Table of distance to the site's neighbours, maximum gap near the Fermi level and substitution energy: point defects in crystals that contain silver

For 9 point defects in crystals that contain silver we have calculated the distance to the site's neighbours, maximum gap near the Fermi level and substitution energy with PBEsol, and the runs were done in the unnamed plane-wave code. The results are tabulated below.

```
crystal     crystal structure                      defect  mean distance to neighbours (Å)  max. gap near the Fermi level (eV)  substitution energy (eV)
ScV2AgO7                   C2  Nb-doped, cell of 33 atoms                            1.857                               1.817                    −0.606
ZnAg2SiS4                  Pc  Hg-doped, cell of 32 atoms                            2.519                               1.418                     1.309
AlAgO2               P6_3/mmc  Cu-doped, cell of 32 atoms                            1.936                               1.390                    −0.194
NaLiAg2Cl4               Pmm2  Cd-doped, cell of 32 atoms                            2.854                               1.218                     2.965
CdAg2SiS4              Pmn2_1  Cu-doped, cell of 32 atoms                            2.293                               1.101                     1.188
AlAgTe2                 I-42d  Hg-doped, cell of 32 atoms                            2.790                               0.960                     1.248
Cu2AgPS4                I-42m  Hg-doped, cell of 32 atoms                            2.541                               0.834                     1.859
Zn2GaAgSe4              I-42m   P-doped, cell of 32 atoms                            2.333                               0.665                     1.445
ZnAg2SiO4                  Pc  Cd-doped, cell of 32 atoms                            2.158                               0.331                     0.979
```

Where the distance to the site's neighbours is larger, the substitution energy is mostly higher as well, though not in every case. Compare Hg-doped AlAgTe2 and P-doped Zn2GaAgSe4. Although Hg-doped AlAgTe2 has the larger distance to the site's neighbours (2.790 Å, with 2.333 Å for P-doped Zn2GaAgSe4), its substitution energy is lower, at 1.248 eV against 1.445 eV.

For the defect energies, atoms are exchanged with the pure elements, and the defects carry no charge.